Calculated volume per atom, effective electron mass and band gap of crystals of space group Cm

The following table holds results for 6 crystals of space group Cm, namely their volume per atom, effective electron mass and band gap. These were computed with GFN1-xTB in tblite.

| crystal | volume per atom (Å³) | electron mass (mₑ) | band gap (eV) |
|---|---|---|---|
| B3AsN2 | 10.28 | 0.6 | 1.2 |
| Si4GeSnC6 | 11.70 | 0.5 | 1.7 |
| Si4PbC5 | 12.20 | 0.4 | 1.8 |
| B6P5N | 10.79 | 0.7 | 1.9 |
| SiGe4SnC6 | 12.30 | 0.4 | 2.3 |
| Si3PbC4 | 12.54 | 0.6 | 2.5 |

- The largest volume per atom in the table belongs to Si3PbC4 (12.54 Å³), and the smallest to B3AsN2 (10.28 Å³).
- In this table, a larger volume per atom mostly goes along with a larger band gap.
- B6P5N and Si4GeSnC6 are one counterexample. The volume per atom of Si4GeSnC6 (11.70 Å³) is larger than that of B6P5N (10.79 Å³), but the band gap of Si4GeSnC6 (1.7 eV) is smaller than that of B6P5N (1.9 eV).